For 15 crystals that contain potassium, formation energy, band gap, mean nearest-neighbour distance and density were calculated with PBEsol using VASP 6.6.1. The results are listed below.

| crystal | structure | formation energy (eV/atom) | band gap (eV) | mean nearest-neighbour distance (Å) | density (g/cm³) |
|---|---|---|---|---|---|
| KYNb2O6 | I-42m | −2.763 | 0.00 | 2.1146 | 5.505 |
| K3Ta2NbO9 | P4/mmm | −2.722 | 1.57 | 2.1580 | 6.245 |
| RbKCu2F6 | Fm-3m | −2.099 | 0.00 | 2.1822 | 4.637 |
| K2PdF4 | I4/mmm | −2.089 | 0.00 | 2.2280 | 3.663 |
| K3Br2Cl | P3m1 | −1.860 | 4.29 | 3.2160 | 2.570 |
| RbKAl2Cl8 | Cmmm | −1.664 | 3.67 | 2.5070 | 2.472 |
| RbKLiInCl6 | F-43m | −1.663 | 2.93 | 2.7169 | 3.003 |
| CsKSn2Cl6 | P4/mmm | −1.433 | 0.54 | 2.9650 | 3.115 |
| KInSeO | Pmm2 | −1.070 | 0.00 | 2.3556 | 4.044 |
| Cs2K3AgTeO2 | P-4m2 | −0.995 | 1.18 | 2.6339 | 3.612 |
| RbKS3 | Cmc2_1 | −0.836 | 1.31 | 2.5312 | 2.662 |
| KLiSe2 | P6_3/mmc | −0.780 | 0.72 | 2.7808 | 3.313 |
| KAuO | P6_3/mmc | −0.368 | 0.00 | 2.5454 | 7.193 |
| K3ZnH5 | I4/mcm | −0.253 | 3.51 | 2.1243 | 2.066 |
| KNiS6I | P312 | 0.078 | 0.00 | 2.3496 | 3.000 |

In most pairs of crystals, the one with the higher density has the smaller band gap. An exception: K3Ta2NbO9 has a density of 6.245 g/cm³ against 3.000 g/cm³ for KNiS6I, so the higher value, but a band gap of 1.57 eV against 0.00 eV, which is larger. Of the crystals, 4 contain chlorine. Their band gap averages 2.86 eV, against 0.75 eV for the remainder.